## Table of electron affinity, band gap and ionisation energy for films with (110) faces

The table lists electron affinity, band gap and ionisation energy for 8 films with (110) faces, calculated with TPSS in VASP 6.6.1. All calculations used structures relaxed earlier with PBE.

\begin{tabular}{lrrrrr}
\hline
crystal & crystal structure & film & electron affinity (eV) & band gap (eV) & ionisation energy (eV) \\
\hline
NbN(110) & I4\_1md & 7.2 Å & 2.50 & 0.17 & 2.68 \\
RbAu(110) & CsCl type & 17.8 Å & 2.64 & 0.76 & 3.40 \\
Li3Sb(110) & Fm-3m & 4.6 Å & 2.73 & 0.74 & 3.47 \\
Pb2TeS(110) & P4/mmm & 12.6 Å & 3.82 & 0.74 & 4.56 \\
MgSiN2(110) & I-42d & 8.2 Å & 2.70 & 2.59 & 5.29 \\
Cs2PtI2Br4(110) & – & 8 Å, I at the surface & 4.67 & 1.14 & 5.81 \\
AlP(110) & zinc blende & 3.9 Å & 3.66 & 2.44 & 6.10 \\
V2Cd2O7(110) & C2/m & 16.6 Å & 4.53 & 2.62 & 7.15 \\
\hline
\end{tabular}

A larger band gap tends to go with a higher ionisation energy, with some exceptions. RbAu(110) is an exception: its band gap is larger than that of Pb2TeS(110) (0.76 eV against 0.74 eV), yet its ionisation energy is lower (3.40 eV against 4.56 eV). The band gap ranges from 0.17 eV for NbN(110) to 2.62 eV for V2Cd2O7(110).